Listed below are 8 crystals that contain carbon together with their volume per atom and density. These values were obtained from RPBE+D3(BJ) calculations in VASP. The values of mean atomic mass were taken from the formulas and are not outputs of the calculations.

```
crystal	structure	mean atomic mass (u)	volume per atom (Å³)	density (g/cm³)
SiC	P6_3mc	20.05	9.59	3.5
SiC	wurtzite	20.05	9.59	3.5
SiC	zinc blende	20.05	9.59	3.5
TiC	rock salt	29.94	8.87	5.6
HfC	rock salt	95.25	11.24	14.1
WC	Cmmm	97.93	10.09	16.1
WC	WC type	97.93	9.61	16.9
WC	rock salt	97.93	9.53	17.1
```

For the 3 crystals in the table that contain tungsten, the mean density amounts to 16.7 g/cm³. The remaining crystals average 6.0 g/cm³. A tendency is apparent: where the density is higher, the mean atomic mass is usually higher as well.